### Band gap and density across crystals that contain nitrogen

The table lists band gap and density for 8 crystals that contain nitrogen, calculated with LDA in CP2K 2026.2.

```
crystal    structure  band gap (eV)  density (g/cm³)
Mn2FeC6N6      P-31m          1.532              2.9
InB3AsN3        Pmm2          0.000              3.0
B6SbN5         P-62m          0.000              3.4
MgGeN2           R3m          0.395              4.4
Si3Ge3N8         P-6          3.752              4.5
Al3InN4        P-43m          2.773              4.6
Y2GaN3          P3m1          1.040              5.2
GaInN2          R-3m          0.370              8.1
```

GaInN2 has the highest density, 8.1 g/cm³. Mn2FeC6N6 has the lowest, 2.9 g/cm³. Band gap and density show no clear relation in this table.

Calculated with LDA, band gaps usually come out smaller than in experiment. LDA tends to underestimate volumes slightly. Densities are therefore slightly too high.